Calculated distance to the site's neighbours and change in volume per atom of point defects in crystals that contain selenium

I calculated the distance to the site's neighbours and change in volume per atom of 12 point defects in crystals that contain selenium with r2SCAN+rVV10, using the unnamed code, and collected the results in the table below.

| crystal | crystal structure | defect | mean distance to neighbours (Å) | change in volume (%) |
|---|---|---|---|---|
| Bi5SbTe3Se3 | P3m1 | 6.67% Co | 2.583 | -2.487 |
| ZnSe | zinc blende | Cd-doped, cell of 54 atoms | 2.595 | 0.907 |
| Mo2Te2SeS | Cm | 25% In | 2.767 | 4.898 |
| W2TeSe3 | P3m1 | I-doped, cell of 24 atoms | 2.770 | -0.399 |
| WMo3Te7Se | P3m1 | 4.76% Sb | 2.766 | -0.534 |
| MgSe | zinc blende | Pt-doped, cell of 54 atoms | 2.527 | -0.335 |
| BaScCuSe3 | Cmcm | 16.7% Pb | 2.779 | 3.643 |
| WMoSe2S2 | P-6m2 | Bi-doped, cell of 24 atoms | 2.850 | 3.360 |
| GeSe | Pnma | 25% Nb | 2.552 | -4.394 |
| Cd2TeSe | P-4m2 | Ga-doped, cell of 32 atoms | 2.632 | -0.292 |
| CdCuAgSnSe4 | I-4 | S-doped, cell of 40 atoms | 2.446 | -0.737 |
| WMoTe2Se2 | P3m1 | 16.7% Sb | 2.770 | 2.988 |

I see a tendency for crystals with a larger distance to the site's neighbours to have a larger change in volume per atom too, with some exceptions. Compare I-doped W2TeSe3 with Cd-doped ZnSe. With 2.770 Å against 2.595 Å, I-doped W2TeSe3 has a larger distance to the site's neighbours, yet its change in volume per atom of -0.399 % is smaller than the 0.907 % of Cd-doped ZnSe. Bi5SbTe3Se3 with 6.67% Co is a further exception when compared with Pt-doped MgSe. Its distance to the site's neighbours of 2.583 Å is larger than the 2.527 Å of Pt-doped MgSe, and still its change in volume per atom of -2.487 % is smaller than the -0.335 % of Pt-doped MgSe. The distance to the site's neighbours is largest for Bi-doped WMoSe2S2, at 2.850 Å, and smallest for S-doped CdCuAgSnSe4, at 2.446 Å.